The table summarizes r2SCAN0 results from VASP for the band gaps of 11 crystals of two elements. The crystal structures had been relaxed beforehand with r2SCAN. The mean atomic mass is not a calculated result but follows directly from the chemical formula.

```
crystal	mean atomic mass (u)	band gap (eV)
HgS (zinc blende)	116.3	1.17
SnS (Cmcm)	75.4	1.46
Si5Ge3 (Pmm2)	44.8	1.64
ZnTe (wurtzite)	96.5	3.26
AlS (Pnnm)	29.5	3.43
GaS (Pnnm)	50.9	3.52
TiO2 (I4_1/amd)	26.6	4.70
AlN (P6_3/mmc)	20.5	5.79
HfO2 (Pca2_1)	70.2	7.18
AlN (NiAs type)	20.5	7.51
SiO2 (Pccn)	20.0	8.65
```

There is a general trend for the mean atomic mass to be lower where the band gap is larger. HfO2 does not fit this tendency: its band gap is larger than that of AlS (7.18 eV against 3.43 eV), yet its mean atomic mass is higher (70.2 u against 29.5 u). Of the crystals in the table, 3 contain oxygen. Their mean band gap is 6.84 eV, against 3.47 eV for the others. At one end of the range sits SiO2, with a band gap of 8.65 eV. At the other end is HgS, with 1.17 eV.